# Survey of films with (0001) faces: surface energy and work function

Each of the 12 films with (0001) faces in the table has its surface energy and work function from a calculation with LDA, run in CP2K.

| crystal | crystal structure | film | surface energy (J/m²) | work function (eV) |
|---|---|---|---|---|
| Cu2Sn3(0001) | P6_3/mmc | 18.8 Å | 0.76 | 4.52 |
| Ag(0001) | hcp | 11.8 Å | 1.16 | 4.93 |
| Y(0001) | hcp | 8.4 Å | 1.19 | 3.62 |
| Sb(0001) | R-3m | 18.4 Å | 0.33 | 4.47 |
| VSi2(0001) | P6_222 | 8.4 Å | 2.54 | 4.57 |
| In(0001) | P6_3/mmc | 19.0 Å | 0.47 | 4.11 |
| Al(0001) | P6_3/mmc | 7.1 Å | 0.94 | 3.94 |
| Cu3Sn(0001) | P6_3/mmc | 6.3 Å | 1.24 | 4.95 |
| Zr(0001) | hcp | 10.2 Å | 1.88 | 4.64 |
| Ni3Sn(0001) | P6_3/mmc | 8.4 Å | 1.84 | 4.96 |
| Sc(0001) | hcp | 10.2 Å | 1.45 | 3.72 |
| Te(0001) | P3_121 | 7.9 Å | 0.81 | 5.24 |

Of all entries, VSi2(0001) shows the highest surface energy and Sb(0001) the lowest surface energy. Sorting by work function leaves the surface energy without a recognisable pattern. Cu2Sn3(0001) and VSi2(0001) have nearly the same work function, 4.52 eV and 4.57 eV, but clearly different surface energies: 0.76 J/m² and 2.54 J/m².